Net spin moment per atom, formation energy and mean nearest-neighbour distance for a set of crystals of three elements

The following table collects the calculated net spin moment per atom, formation energy and mean nearest-neighbour distance of 11 crystals of three elements. The calculations were carried out in the unnamed plane-wave code at the PBE level.

```
crystal           structure  net moment per atom (μB)  formation energy (eV/atom)  mean nearest-neighbour distance (Å)
TiVO4                  C2/c                     0.167                     -2.6604                               1.8851
GeFe2O4              spinel                     1.143                     -1.2305                               1.8966
MnAl2B6                R-3m                     0.107                     -0.1064                               1.9131
FeSb2O4            P4_2/mbc                     0.571                     -1.1567                               2.0112
LaCoO3     cubic perovskite                     0.304                     -2.1806                               2.0763
MgMnF4               P4/mmm                     0.833                     -2.8100                               2.2011
ReSnS4                 Imma                     0.056                     -0.3133                               2.4220
Fe2Co2Ni               I4mm                     1.786                      0.0149                               2.4726
Ni3Cu3Ir2              P2/m                     0.243                      0.0810                               2.5209
ScTaCo2              P4/mmm                     0.476                     -0.2718                               2.6579
V3Cd8Pd              P4/mmm                     0.720                      0.1890                               2.9751
```

Crystals with a larger mean nearest-neighbour distance tend to have a higher formation energy as well. A counterexample is provided by MgMnF4 and GeFe2O4. The mean nearest-neighbour distance is 2.2011 Å for MgMnF4 and 1.8966 Å for GeFe2O4, so that of MgMnF4 is larger. The formation energy is -2.8100 eV/atom for MgMnF4 and -1.2305 eV/atom for GeFe2O4, so that of MgMnF4 is lower.